## Point defects in crystals that contain phosphorus: substitution energy and maximum gap near the Fermi level

For 10 point defects in crystals that contain phosphorus, the table gives the substitution energy and maximum gap near the Fermi level that ABINIT yields at the PBE level.

| crystal | crystal structure | defect | substitution energy (eV) | max. gap near the Fermi level (eV) |
|---|---|---|---|---|
| Al3Ga3AsP5 | Cm | Zn-doped, cell of 24 atoms | 1.237 | 1.183 |
| AlBP2 | P3m1 | Sc-doped, cell of 36 atoms | 0.194 | 0.416 |
| Al2InP3 | Cmc2_1 | Cd-doped, cell of 36 atoms | 1.066 | 1.805 |
| Al2Ga2P3N | C2 | Si-doped, cell of 32 atoms | 2.728 | 0.216 |
| InP | zinc blende | As-doped, cell of 32 atoms | 0.035 | 0.361 |
| Al2Ga3As2P3 | Cm | S-doped, cell of 30 atoms | 0.244 | 1.452 |
| LiPSe2 | Cc | As-doped, +2.4% biaxial strain in the (100) plane, cell of 32 atoms | 1.095 | 0.484 |
| GaP | zinc blende | Se-doped, cell of 32 atoms | 0.848 | 1.362 |
| GaAlP2 | R3m | Zn-doped, cell of 28 atoms | 1.541 | 1.575 |
| GaBP2 | R3m | Zn-doped, +1% biaxial strain in the (0001) plane, cell of 28 atoms | 0.535 | 0.630 |

The table places Si-doped Al2Ga2P3N at the top in substitution energy, with 2.728 eV, and As-doped InP at the bottom, with 0.035 eV. Sorting by the substitution energy leaves the maximum gap near the Fermi level without any clear pattern.

Each defect is neutral, and its energy counts atoms exchanged with the pure elements.